For 8 crystals that contain copper, we report the mean nearest-neighbour distance, density and formation energy as obtained from calculations with PET-MAD-S 1.6, run in UPET 0.3.1. No calculation is needed for the mean atomic mass, which is obtained from the composition given by the formula.

```
crystal,structure,mean nearest-neighbour distance (Å),mean atomic mass (u),density (g/cm³),formation energy (eV/atom)
InCuAg5Sn,Pm,2.88,105,9.735,0.025
AlCuTe2,R-3m,2.82,86,6.332,-0.202
AlCuAg,Imma,2.60,66,7.079,0.135
LiCu,R-3m,2.57,35,4.825,0.017
ZrCu2P2,P-3m1,2.38,56,6.030,-0.765
Ga2Cu2TeS3,C2,2.34,61,4.944,-0.606
Sc2Cu3Ru3C2,P4mm,2.13,61,7.717,-0.110
Cu3NF3,Pm-3m,2.08,37,6.020,-0.845
```

In general, the mean atomic mass follows the mean nearest-neighbour distance: where the mean nearest-neighbour distance is larger, the mean atomic mass is usually higher too. Set against Sc2Cu3Ru3C2, LiCu breaks the pattern: with 2.57 Å its mean nearest-neighbour distance is larger than the 2.13 Å of Sc2Cu3Ru3C2, but with 35 u its mean atomic mass is lower than the 61 u of Sc2Cu3Ru3C2. Among the crystals listed, the largest mean nearest-neighbour distance belongs to InCuAg5Sn (2.88 Å) and the smallest mean nearest-neighbour distance to Cu3NF3 (2.08 Å). A close match in mean nearest-neighbour distance does not imply a close match in mean atomic mass, as the comparison of AlCuAg and LiCu shows: their mean nearest-neighbour distances are 2.60 Å and 2.57 Å, their mean atomic masses 66 u and 35 u.